The following table reports calculated defect formation energy, outward shift of the neighbours and maximum shift of a host atom for 10 bromine vacancies, obtained with PET-OMat-S in UPET.

| crystal | crystal structure | defect | defect formation energy (eV) | mean outward shift of neighbours (Å) | max. shift of a host atom (Å) |
|---|---|---|---|---|---|
| CdBr2 | – | Br vacancy, sheet, cell of 35 atoms | 2.2 | 0.34 | 0.34 |
| LiBr | rock salt | Br vacancy, cell of 53 atoms | 3.1 | 0.27 | 0.27 |
| K2BrCl | P4/mmm | Br vacancy, cell of 31 atoms | 3.6 | 0.07 | 0.37 |
| Cs2IBr | I4/mmm | Br vacancy, −0.8% biaxial strain in the (001) plane, cell of 31 atoms | 3.6 | 0.15 | 0.17 |
| CsLiBr2 | P4/nmm | Br vacancy (6-fold site), cell of 31 atoms | 3.7 | 0.49 | 0.49 |
| Cs2BrCl | P4/mmm | Br vacancy, cell of 31 atoms | 3.7 | 0.09 | 0.20 |
| RbBr | rock salt | Br vacancy, cell of 31 atoms | 3.8 | 0.14 | 0.14 |
| Cs4PBr | R-3m | Br vacancy, cell of 23 atoms | 3.9 | 0.08 | 0.12 |
| Li4BrCl3 | Cmmm | Br vacancy, cell of 31 atoms | 3.9 | −0.07 | 0.09 |
| Li6BrClO2 | P4/mmm | Br vacancy, cell of 39 atoms | 3.9 | 0.03 | 0.07 |

- The maximum shift of a host atom and the defect formation energy are inversely correlated: where the maximum shift of a host atom is larger, the defect formation energy is usually lower.
- For the Br vacancy in CsLiBr2 and the Br vacancy in LiBr the trend is reversed: the Br vacancy in CsLiBr2 has the larger maximum shift of a host atom of the two (0.49 Å against 0.27 Å), while its defect formation energy is higher (3.7 eV against 3.1 eV).
- Among the crystals considered, the Br vacancy in CsLiBr2 has the largest maximum shift of a host atom (0.49 Å), whereas the Br vacancy in Li6BrClO2 has the smallest maximum shift of a host atom (0.07 Å).

Each defect is neutral, and its energy is stated for atoms exchanged with the pure elements.